## Calculated distance to the site's neighbours and change in volume per atom for point defects in crystals that contain ruthenium

Listed below are the distance to the site's neighbours and change in volume per atom of 9 point defects in crystals that contain ruthenium. All values were calculated with PBE using Quantum ESPRESSO 7.5.

| crystal | crystal structure | defect | mean distance to neighbours (Å) | change in volume (%) |
|---|---|---|---|---|
| RhRuO4 | P2_1/c | 12.5% As | 2.17 | 14.91 |
| LaRu2SbO6 | R3 | 16.7% N | 1.81 | 3.60 |
| Al4RuMo | Cmmm | In-doped, cell of 36 atoms | 2.94 | 1.43 |
| TiNbRu2 | Heusler | 12.5% Mo | 2.81 | 0.23 |
| AlFeNiRu | F-43m | Ir-doped, cell of 32 atoms | 2.56 | 0.23 |
| IrRu3O8 | Pmmm | 6.25% N | 1.92 | 0.09 |
| Sr2TiRuO6 | P4/mmm | 16.7% N | 1.91 | -0.03 |
| Al2CoRu | Heusler | Fe-doped, cell of 32 atoms | 2.50 | -0.87 |
| Ru | hcp | 4.17% Co | 2.67 | -0.89 |

For these crystals, the change in volume per atom shows no clear dependence on the distance to the site's neighbours. Crystals that contain oxygen, 4 in number, have a mean distance to the site's neighbours of 1.95 Å. For the others the mean is 2.70 Å. In-doped Al4RuMo has the largest distance to the site's neighbours of the table, 2.94 Å, and LaRu2SbO6 with 16.7% N the smallest, 1.81 Å.